This page lists the electron affinity, ionisation energy and minimum direct gap of 10 films that contain magnesium. I calculated all values with HSE06@PBE in GPAW. All structures come from an earlier relaxation with PBEsol.

| crystal | crystal structure | film | electron affinity (eV) | ionisation energy (eV) | minimum direct gap (eV) |
|---|---|---|---|---|---|
| MgSiP2(010) | Pna2_1 | 12.1 Å | 3.689 | 6.1 | 2.541 |
| MgZn2CdS4(11-20) | P3m1 | 7.8 Å | 3.357 | 6.9 | 3.522 |
| MgSiN2(11-20) | P3m1 | 6.2 Å | 2.675 | 5.9 | 3.181 |
| Mg2Si(111) | antifluorite | 11.0 Å | 2.565 | 3.6 | 1.845 |
| MgZn3S4(11-20) | P3m1 | 7.7 Å | 3.035 | 7.1 | 4.019 |
| Sr2MgB2S6(100) | C2/m | 4.8 Å | 1.994 | 5.0 | 3.062 |
| MgZnSe2(11-20) | P3m1 | 10.2 Å | 3.343 | 6.6 | 3.270 |
| LiMgN(101) | P4_2/mmc | 11.5 Å | 1.814 | 4.1 | 2.240 |
| KMgAs(11-20) | P6_3mc | 6.7 Å | 2.842 | 4.2 | 1.346 |
| Mg2AsI(11-20) | P3m1 | 8.2 Å | 3.357 | 5.3 | 2.059 |

As a rule, the larger the electron affinity, the higher the ionisation energy, although the trend is not strict. MgSiP2(010) does not fit the trend. Compared with MgZn3S4(11-20), its electron affinity is larger (3.689 eV against 3.035 eV), while its ionisation energy is lower (6.1 eV against 7.1 eV). Electron affinity ranges from 1.814 eV for LiMgN(101) up to 3.689 eV for MgSiP2(010).